Calculated density, formation energy and volume per atom for crystals of space group P4/mmm that contain bromine

For 8 crystals of space group P4/mmm that contain bromine, density, formation energy and volume per atom were computed with SevenNet-0, using SevenNet, and are collected below. For reference, the mean atomic mass is read off the formula rather than calculated.

| crystal | density (g/cm³) | formation energy (eV/atom) | mean atomic mass (u) | volume per atom (Å³) |
|---|---|---|---|---|
| Cs2CdPbBr6 | 4.47 | −1.383 | 106.49 | 39.549 |
| CsRbPb2Br6 | 4.29 | −1.394 | 111.22 | 43.077 |
| CsRbGe2Br6 | 4.07 | −1.209 | 84.31 | 34.411 |
| CsRbSn2Br6 | 3.83 | −1.326 | 93.52 | 40.554 |
| KSnI2Br | 3.62 | −1.081 | 98.30 | 45.109 |
| Na4BrCl3 | 2.58 | −1.669 | 34.78 | 22.347 |
| Li6BrClO2 | 2.54 | −1.784 | 18.90 | 12.337 |
| Na6BrClO2 | 2.48 | −1.469 | 28.53 | 19.105 |

Range of density: from 2.48 g/cm³ for Na6BrClO2 up to 4.47 g/cm³ for Cs2CdPbBr6. There is a general tendency for a higher density to come with a higher mean atomic mass. Not every pair follows the tendency. The density of CsRbGe2Br6 is higher than that of KSnI2Br (4.07 g/cm³ versus 3.62 g/cm³), while its mean atomic mass of 84.31 u is lower than the 98.30 u of KSnI2Br. Although the atoms of KSnI2Br are heavier than those of CsRbGe2Br6, KSnI2Br is the less dense of the two. Its volume per atom of 45.109 Å³ against 34.411 Å³ accounts for this. No steady trend in density appears down the group, as the series CsRbGe2Br6 4.07 g/cm³, CsRbSn2Br6 3.83 g/cm³, CsRbPb2Br6 4.29 g/cm³ shows. Those that contain chlorine, 3 in number, average a density of 2.53 g/cm³. For the other crystals the mean is 4.06 g/cm³.

Not all of these crystals are known to be makeable, and calculations like these cannot tell. Some are paper crystals only.